### Calculated distance to the site's neighbours and change in volume per atom of point defects in crystals that contain arsenic

The following values of distance to the site's neighbours and change in volume per atom were computed for 6 point defects in crystals that contain arsenic. All calculations were performed with PET-OMat-S+D3(BJ) in UPET 0.3.1.

```
crystal    crystal structure                                           defect  mean distance to neighbours (Å)  change in volume (%)
AlIn5AsP5               P3m1                       Ga-doped, cell of 48 atoms                             2.46                   0.1
Al2GaAs2P              I-4m2                                           10% Se                             2.53                   0.2
Al3SbAs2                P3m1                       Te-doped, cell of 24 atoms                             2.71                   2.2
BAs                    I-4m2   25% C, −0.8% biaxial strain in the (001) plane                             2.04                  -1.9
AlGaSbAs                Pmm2  12.5% Ti, −3% biaxial strain in the (001) plane                             2.57                   0.4
Al3In2As5                 C2                       Pb-doped, cell of 30 atoms                             2.73                   2.5
```

Sorting by change in volume per atom and sorting by distance to the site's neighbours give the same sequence of crystals. The largest distance to the site's neighbours in the table is found for Pb-doped Al3In2As5, at 2.73 Å, and the smallest distance to the site's neighbours for BAs with 25% C, at 2.04 Å.